### Computed formation energy, mean nearest-neighbour distance and density of crystals of four elements

We run PBEsol calculations in VASP on 9 crystals of four elements and collect their formation energy, mean nearest-neighbour distance and density in the table below. One column is not a calculated result: the mean atomic mass, which we read off the formula.

<table>
<tr><th>crystal</th><th>formation energy (eV/atom)</th><th>mean atomic mass (u)</th><th>mean nearest-neighbour distance (Å)</th><th>density (g/cm³)</th></tr>
<tr><td>Nb2PNO (P2/m)</td><td>-1.0806</td><td>49.4</td><td>2.1619</td><td>4.7</td></tr>
<tr><td>Ni3Pd3Si2Ge (P-6)</td><td>-0.6368</td><td>69.3</td><td>2.3676</td><td>9.1</td></tr>
<tr><td>Al5GaAs5P (Cm)</td><td>-0.4335</td><td>50.9</td><td>2.4285</td><td>3.8</td></tr>
<tr><td>Al3Ga4InAs8 (R3m)</td><td>-0.3316</td><td>67.1</td><td>2.4645</td><td>4.8</td></tr>
<tr><td>Fe3Co3Ni4Pd2 (Cm)</td><td>0.0486</td><td>66.0</td><td>2.4788</td><td>9.6</td></tr>
<tr><td>Sc3CuAu2Si3 (Amm2)</td><td>-0.8039</td><td>75.2</td><td>2.5538</td><td>7.6</td></tr>
<tr><td>Ta2W2Si7Ge (Pm)</td><td>-0.4308</td><td>83.2</td><td>2.6273</td><td>9.8</td></tr>
<tr><td>TaNbTl6Se8 (P-43m)</td><td>-0.5127</td><td>133.2</td><td>2.6949</td><td>7.5</td></tr>
<tr><td>CsSnIBr2 (Amm2)</td><td>-1.2799</td><td>107.7</td><td>3.1521</td><td>4.4</td></tr>
</table>

The table shows a clear tendency. Crystals whose mean nearest-neighbour distance is larger mostly have a mean atomic mass that is higher too. Compare Fe3Co3Ni4Pd2 with Ni3Pd3Si2Ge. With 2.4788 Å against 2.3676 Å, Fe3Co3Ni4Pd2 has the larger mean nearest-neighbour distance, yet its mean atomic mass of 66.0 u comes out lower than the 69.3 u we find for Ni3Pd3Si2Ge. Of all these crystals, Nb2PNO shows the smallest mean nearest-neighbour distance at 2.1619 Å, while CsSnIBr2 reaches 3.1521 Å, the largest mean nearest-neighbour distance here.